Crystals of space group R-3c compared by elastic constant C11, volume per atom and elastic constant C33

For 18 crystals of space group R-3c, the elastic constant C11, volume per atom and elastic constant C33 given here were computed with PET-MAD-S 1.6, using UPET 0.3.1.

| crystal | C11 (GPa) | volume per atom (Å³) | C33 (GPa) |
|---|---|---|---|
| WSbAs3 | 180.31 | 21.504 | 72 |
| ScBSe3 | 124.79 | 22.485 | 77 |
| Al2Te3 | 95.94 | 27.229 | 98 |
| Sr3Te2O9 | 163.25 | 13.721 | 110 |
| MgGeO3 | 260.79 | 10.872 | 146 |
| Al2Se3 | 146.50 | 20.567 | 146 |
| Sr3Mo2O9 | 169.72 | 13.178 | 150 |
| MgSiO3 | 266.15 | 10.475 | 158 |
| Al2S3 | 191.98 | 17.278 | 191 |
| WO3 | 140.62 | 13.257 | 213 |
| In2O3 | 293.90 | 12.738 | 225 |
| VAl5 | 173.13 | 14.947 | 247 |
| Sc2O3 | 315.09 | 11.660 | 260 |
| TeO3 | 228.82 | 11.553 | 280 |
| Ga2O3 | 395.85 | 9.662 | 362 |
| SeO3 | 310.19 | 9.442 | 375 |
| Al2O3 | 473.98 | 8.514 | 475 |
| SO3 | 447.41 | 7.631 | 596 |

The highest elastic constant C33 in the set belongs to SO3 (596 GPa), and the lowest belongs to WSbAs3 (72 GPa). The elastic constant C33 and the volume per atom largely move against each other, and a smaller volume per atom is found mostly among the crystals whose elastic constant C33 is higher. Among the crystals that break the pattern are VAl5 and MgGeO3, where a higher elastic constant C33 for VAl5 (247 GPa against 146 GPa) goes with a larger volume per atom (14.947 Å³ against 10.872 Å³).